Below, 10 point defects in crystals that contain iron are compared by their maximum atomic spin moment and density of states near the Fermi level, each calculated with rSCAN as implemented in VASP. The crystal structures had been relaxed beforehand with PBEsol.

<table>
<tr><th>crystal</th><th>crystal structure</th><th>defect</th><th>max. spin moment of an atom (μB)</th><th>DOS within 0.4 eV of the Fermi level (states/eV per atom)</th></tr>
<tr><td>TiFe2Sn</td><td>Heusler</td><td>25% Co</td><td>2.063</td><td>0.794</td></tr>
<tr><td>FeCo2Ni</td><td>P4/mmm</td><td>25% Cu</td><td>2.909</td><td>0.785</td></tr>
<tr><td>FeNi</td><td>WC type</td><td>Ni-on-Fe antisite, cell of 36 atoms</td><td>2.788</td><td>0.775</td></tr>
<tr><td>YFe3</td><td>R-3m</td><td>11.1% Co</td><td>2.548</td><td>0.678</td></tr>
<tr><td>FePt</td><td>P4/mmm</td><td>Pt vacancy, cell of 31 atoms</td><td>3.269</td><td>0.676</td></tr>
<tr><td>ZrFe2</td><td>cubic Laves</td><td>Zr-on-Fe antisite, cell of 24 atoms</td><td>2.195</td><td>0.655</td></tr>
<tr><td>Fe3Ni</td><td>Fm-3m</td><td>Fe vacancy (next to 4 Fe and 4 Ni), cell of 31 atoms</td><td>2.955</td><td>0.631</td></tr>
<tr><td>CaTaFe4</td><td>F-43m</td><td>Hf-doped, cell of 24 atoms</td><td>2.255</td><td>0.527</td></tr>
<tr><td>Fe2O3</td><td>R-3c</td><td>O vacancy, cell of 39 atoms</td><td>3.712</td><td>0.508</td></tr>
<tr><td>AlFe2B2</td><td>Cmmm</td><td>25% N</td><td>1.708</td><td>0.502</td></tr>
</table>

Among these crystals, the O vacancy in Fe2O3 has the largest maximum atomic spin moment at 3.712 μB, while AlFe2B2 with 25% N has the smallest at 1.708 μB. We find no consistent pattern linking the maximum atomic spin moment to the density of states near the Fermi level in this table.